# How crystals of space group Pmmm that contain tungsten differ in lattice parameter c and volume per atom

None of the values below were measured. The lattice parameter c and volume per atom of these 6 crystals of space group Pmmm that contain tungsten were calculated with LDA in GPAW 26.7.0.

| crystal | c (Å) | volume per atom (Å³) |
|---|---|---|
| ZrWSi2 | 4.569 | 15.42 |
| TiTaW2 | 4.498 | 15.65 |
| CoNiIrW | 3.736 | 12.16 |
| TaW2Mo | 4.470 | 15.64 |
| TaNbW2 | 4.504 | 16.07 |
| CoIrRuW | 3.783 | 12.92 |

Looking at lattice parameter c alone, ZrWSi2 leads with 4.569 Å, and CoNiIrW trails with 3.736 Å. By and large, the larger the volume per atom, the larger the lattice parameter c. TiTaW2 and ZrWSi2 go against this tendency. TiTaW2 has the larger volume per atom (15.65 Å³ against 15.42 Å³), yet its lattice parameter c is smaller than that of ZrWSi2: 4.498 Å compared with 4.569 Å.